Calculations with r2SCANh in VASP were carried out for 14 crystals of three elements. The resulting band gaps are summarized in the table. The crystal structures had previously been relaxed with PBEsol. The mean atomic mass is not a result of the calculations but follows directly from the chemical formula.

```
crystal          structure  mean atomic mass (u)  band gap (eV)
TiWTe8                P422                125.25          0.000
GaInAs2              P-4m2                 83.60          0.811
ScInN2                  Pm                 46.95          2.622
Al4GaAs5               R3m                 55.23          2.193
Si2GeO6               C222                 24.98          6.232
CaTiO3    cubic perovskite                 27.19          3.172
ZnHgS2                P3m1                 82.52          1.471
Li3VO4              Pmn2_1                 16.97          5.306
Ca2MgO3               Immm                 25.41          5.682
K6I3N                Fm-3m                 62.93          0.629
HgCdTe2                 Cm                142.05          0.670
GaInP2                P3m1                 61.62          1.581
Ga2InSb3                R3                103.26          0.442
ZnCdO2               P-4m2                 52.45          1.167
```

Crystals with a larger band gap tend to have a lower mean atomic mass. The tendency does not hold for GaInAs2 and K6I3N. With a band gap of 0.811 eV, GaInAs2 exceeds K6I3N (0.629 eV), but its mean atomic mass, 83.60 u, is higher than that of K6I3N, 62.93 u.

Values of the band gap range from 0.000 eV for TiWTe8 to 6.232 eV for Si2GeO6. When the table is divided into the 5 crystals that contain oxygen and the others, mean band gaps of 4.312 eV and 1.158 eV are found, respectively.